# Computed Debye temperature and minimum optical phonon frequency of crystals of space group P-4m2

Each row holds one of 8 crystals of space group P-4m2. The columns give Debye temperature and minimum optical phonon frequency. The values come from calculations with vdW-DF-cx in SIESTA.

| crystal | elastic Debye temperature (K) | min. optical phonon at Γ (cm⁻¹) |
|---|---|---|
| Al2SbAs | 319.55 | 75 |
| GeSnPb2 | 146.40 | 18 |
| GaTlSb2 | 169.85 | 22 |
| In2SbP | 224.60 | 43 |
| HfSiC2 | 338.26 | 213 |
| Al3CuP2Te2 | 319.70 | 47 |
| HfSnC2 | 315.88 | 117 |
| Al3CuP2Se2 | 368.03 | 55 |

The minimum optical phonon frequency is highest for HfSiC2 (213 cm⁻¹). It is lowest for GeSnPb2 (18 cm⁻¹). Where the Debye temperature is higher, the minimum optical phonon frequency is usually higher too. The tendency fails for Al3CuP2Te2 and HfSnC2. The Debye temperature is 319.70 K for Al3CuP2Te2 and 315.88 K for HfSnC2. The minimum optical phonon frequency is 47 cm⁻¹ for Al3CuP2Te2 and 117 cm⁻¹ for HfSnC2, so that of Al3CuP2Te2 is lower.